Results for crystals that contain sulfur: band gaps

The table below lists the band gaps of 9 crystals that contain sulfur, which I calculated with PBE in the unnamed plane-wave code. The structures used here are those obtained from an earlier relaxation with PBEsol. The mean atomic mass in the table is not a result of the calculations but follows directly from the chemical formula.

```
crystal        mean atomic mass (u)  band gap (eV)
Ag2SO4 (Fddd)                 44.54            1.2
Li2SO4 (Fddd)                 15.71            6.3
Na2SO4 (Fddd)                 20.29            5.2
Cd4Se3S (Cm)                  89.83            0.7
Na6S5O (P31m)                 26.19            1.0
Hg4Se3S (Cm)                 133.92            0.0
Zn4Se3S (Cm)                  66.31            1.5
FeCoS2 (Imm2)                 44.72            0.0
TaVS5 (Pm)                    56.03            0.0
```

Crystals with a larger band gap tend to have a lower mean atomic mass, although the trend is not without exceptions. For Cd4Se3S and FeCoS2, the trend is reversed: Cd4Se3S has the larger band gap of the two (0.7 eV and 0.0 eV), but the mean atomic mass of Cd4Se3S (89.83 u) is higher than that of FeCoS2 (44.72 u).